Net spin moment per atom, density and volume per atom of crystals that contain lutetium

Here are calculated net spin moment per atom, density and volume per atom for 13 crystals that contain lutetium. The calculations were done with PBE in the unnamed plane-wave code.

| crystal | net moment per atom (μB) | density (g/cm³) | volume per atom (Å³) |
|---|---|---|---|
| GdLuIn2 (Heusler) | 1.80 | 8.8 | 26.464 |
| SmLuIn2 (Heusler) | 1.50 | 8.4 | 27.513 |
| Gd2LuScO6 (P2_1/c) | 1.40 | 7.8 | 13.401 |
| Gd4Lu3ScO12 (P-1) | 1.40 | 8.4 | 13.743 |
| GdLuO3 (Pnma) | 1.40 | 9.0 | 14.065 |
| Gd4LuSc3O12 (P-1) | 1.40 | 7.2 | 13.086 |
| LuMn6Sn6 (P6/mmm) | 0.99 | 8.8 | 17.631 |
| ErLu (WC type) | 0.98 | 9.1 | 31.089 |
| LuCrO3 (Pnma) | 0.60 | 8.4 | 10.876 |
| LuMnCoSi2 (I-4m2) | 0.38 | 7.8 | 14.754 |
| TmLuIn2 (Heusler) | 0.30 | 9.0 | 26.327 |
| Lu2ScTiO6 (I4/m) | 0.08 | 7.5 | 11.883 |
| Lu2Co3Si5 (Ibam) | 0.02 | 7.7 | 14.409 |

- Between net spin moment per atom and volume per atom there is no clear pattern in this table.
- The largest net spin moment per atom in the table belongs to GdLuIn2 (1.80 μB), the smallest to Lu2Co3Si5 (0.02 μB).
- LuMn6Sn6 and ErLu have nearly the same net spin moment per atom (0.99 μB and 0.98 μB), but clearly different volumes per atom (17.631 Å³ and 31.089 Å³).